We calculated the formation energy and isotopically pure lattice thermal conductivity at 300 K of 9 crystals that contain magnesium at the PET-OMAD-S level with UPET 0.3.1. The values are listed in the table below.

```
crystal     structure  formation energy (eV/atom)  lattice thermal conductivity at 300 K, single isotopes (W/(m K))
MgAg2SnTe4      I-42m                       −0.25                                                               1.3
MgHg2Te3         P3m1                       −0.36                                                               0.8
MgHgTe2          P3m1                       −0.47                                                               1.2
MgCd2Te3         P3m1                       −0.53                                                               5.0
MgZn2Te3         P3m1                       −0.53                                                              10.6
BaMg2As2        P-3m1                       −0.94                                                               4.7
MgZn2S3          P3m1                       −1.01                                                              17.5
Mg3BeSe4        P-43m                       −1.07                                                              15.6
MgZnS2          I-42d                       −1.12                                                              13.3
```

On the whole, the formation energy tends to be lower where the isotopically pure lattice thermal conductivity at 300 K is higher. MgZn2S3 and MgZnS2 depart from this trend: MgZn2S3 has the higher isotopically pure lattice thermal conductivity at 300 K (17.5 W/(m K) against 13.3 W/(m K)), yet its formation energy is higher (−1.01 eV/atom against −1.12 eV/atom). The values of isotopically pure lattice thermal conductivity at 300 K span the interval between 0.8 W/(m K), for MgHg2Te3, and 17.5 W/(m K), for MgZn2S3.